# Overview of mean nearest-neighbour distance and maximum atomic spin moment for single layers

Here we collect 9 single layers and their mean nearest-neighbour distance and maximum atomic spin moment. Every value was calculated with PBEsol, using GPAW.

| crystal | mean nearest-neighbour distance (Å) | max. spin moment of an atom (μB) |
|---|---|---|
| CuBr2 | 2.5427 | 0.4 |
| MnTe | 2.5319 | 1.6 |
| V2TeSe2 | 2.5190 | 1.8 |
| CrBr3 | 2.4812 | 2.7 |
| Cr2BrCl5 | 2.3435 | 2.7 |
| CrMoGe2S6 | 2.2986 | 2.6 |
| CrWSn2S8 | 2.2781 | 1.3 |
| NiPS3 | 2.1226 | 1.1 |
| HfVO4 | 1.9744 | 1.0 |

For these crystals, knowing the maximum atomic spin moment tells you little about the mean nearest-neighbour distance. The mean nearest-neighbour distance ranges from 1.9744 Å for HfVO4 up to 2.5427 Å for CuBr2.